Crystals of space group Cm: mean nearest-neighbour distances

For 14 crystals of space group Cm, the mean nearest-neighbour distances given here were calculated with SevenNet-0, using SevenNet. The mean atomic mass is included for reference. It is derived from the composition, not calculated.

```
crystal	mean atomic mass (u)	mean nearest-neighbour distance (Å)
Sc2TiSiO7	25	1.791
Ti3VO8	27	1.855
Al5InP3N3	32	2.079
Si7Ge	34	2.370
Al4AsP3	34	2.390
Al12Sb2AsP9	38	2.394
CaMg2ZnCd2O6	40	2.053
AlGa3As2N2	52	2.080
AlGaIn2P4	56	2.434
Al3SbAs2	59	2.507
Al2Ga3InAs4N2	59	2.165
RbLaZrHfO6	59	2.205
Zr4Se3S5	64	2.608
SiGe8Sn	73	2.488
```

- Crystals with a higher mean atomic mass tend, on the whole, to have a larger mean nearest-neighbour distance as well.
- One departure from this pattern concerns Al2Ga3InAs4N2 and Al12Sb2AsP9. The mean atomic mass of Al2Ga3InAs4N2 is higher (59 u against 38 u), while its mean nearest-neighbour distance is smaller (2.165 Å against 2.394 Å).
- Another case of this kind concerns AlGa3As2N2 and Al4AsP3. The mean atomic mass of AlGa3As2N2 is higher, at 52 u as opposed to 34 u, while its mean nearest-neighbour distance is smaller, with 2.080 Å for AlGa3As2N2 and 2.390 Å for Al4AsP3.